### Table of maximum atomic spin moments for crystals of space group P4/mmm

The values in this table are maximum atomic spin moments for 13 crystals of space group P4/mmm, calculated in SIESTA 5.4.2 at the vdW-DF-C09 level. All structures used here come from an earlier relaxation with PBEsol. Unlike the other columns, the mean atomic mass does not depend on the calculations. It is given by the formula.

```
crystal	max. spin moment of an atom (μB)	mean atomic mass (u)
Ga3Co2Ir	0.262	86.54
Al2CoAg	0.341	55.19
Ti2MnFe	0.591	51.63
V2MnFe	0.631	53.17
Al2CoPt	0.681	76.99
RuWO5	0.759	52.13
Ta2MnFe	0.920	118.17
Nb2MnFe	0.988	74.15
Co7W	1.769	74.55
Mn4Al5Ni	2.146	41.34
TiCrN2	2.299	31.97
Fe9Pd2Pt	2.698	75.88
Fe2Ni9Pt	2.725	69.58
```

The maximum atomic spin moment is largest for Fe2Ni9Pt, with 2.725 μB, and smallest for Ga3Co2Ir, with 0.262 μB. The maximum atomic spin moment does not say much about the mean atomic mass here. The two do not follow any clear pattern. The mean maximum atomic spin moment is 2.035 μB for the 3 crystals that contain platinum and 1.071 μB for all the others.